Density of states near the Fermi level and net spin moment per atom of crystals that contain aluminium

For 6 crystals that contain aluminium, the density of states near the Fermi level and net spin moment per atom were computed at the r2SCAN level with GPAW. The table gives the results.

\begin{tabular}{lrrr}
\hline
crystal & structure & DOS within 0.2 eV of the Fermi level (states/eV per atom) & net moment per atom (μB) \\
\hline
Al4Co2Ni & Cm & 0.37 & 0.21 \\
AlCoNi & half-Heusler & 1.39 & 0.71 \\
La2AlFeSe6 & Fm-3m & 0.27 & 0.49 \\
AlFe6Si & R-3m & 0.84 & 1.74 \\
AlCoNiCu & F-43m & 0.74 & 0.48 \\
Y2TiAlO6 & P4/mmm & 0.26 & 0.08 \\
\hline
\end{tabular}

AlCoNi reaches the highest density of states near the Fermi level in the table (1.39 states/eV per atom), while Y2TiAlO6 has the lowest (0.26 states/eV per atom). The net spin moment per atom and the density of states near the Fermi level tend to move together. Where the net spin moment per atom is larger, the density of states near the Fermi level is mostly higher too. An exception appears between La2AlFeSe6 (net spin moment per atom 0.49 μB, density of states near the Fermi level 0.27 states/eV per atom) and Al4Co2Ni (net spin moment per atom 0.21 μB, density of states near the Fermi level 0.37 states/eV per atom). The net spin moment per atom is larger for La2AlFeSe6, but its density of states near the Fermi level is lower. Averaged over the 3 crystals that contain nickel, the density of states near the Fermi level is 0.83 states/eV per atom. The remaining crystals average 0.46 states/eV per atom.